### Exercise: band gaps for a set of crystals of space group P3m1

The values in the table were not taken from experiment but calculated with PBEsol+D3(BJ) in SIESTA 5.4.2: they gave the band gaps of 10 crystals of space group P3m1. The structures used here had first been relaxed with a different method, PBE. Unlike the other columns, the mean atomic mass was not calculated but taken from the chemical formula. Calculations with PBEsol+D3(BJ) usually give band gaps that are smaller than those found by measurement. Whether all of these crystals can actually be made was not settled by the calculations, and some of them exist only on paper.

| crystal | mean atomic mass (u) | band gap (eV) |
|---|---|---|
| Ga2SbAs | 84 | 0.0 |
| GaInSbAs | 95 | 0.0 |
| Ga3SbAs2 | 80 | 0.0 |
| CdHgTeSe | 130 | 0.0 |
| MgZn2CdO4 | 41 | 0.5 |
| B2SbAs | 55 | 0.7 |
| Si7SnC8 | 26 | 0.7 |
| Al3GaIn2N6 | 39 | 1.1 |
| MgZn3O4 | 36 | 1.2 |
| MgZn3Se2S2 | 55 | 1.5 |

The 3 crystals that contain zinc had a mean band gap of 1.1 eV, against 0.4 eV for the rest. Crystals with a higher mean atomic mass mostly had a smaller band gap, though the tendency was not strict. One exception was MgZn3Se2S2. Its mean atomic mass of 55 u was higher than the 26 u of Si7SnC8, but its band gap of 1.5 eV was larger than the 0.7 eV of Si7SnC8.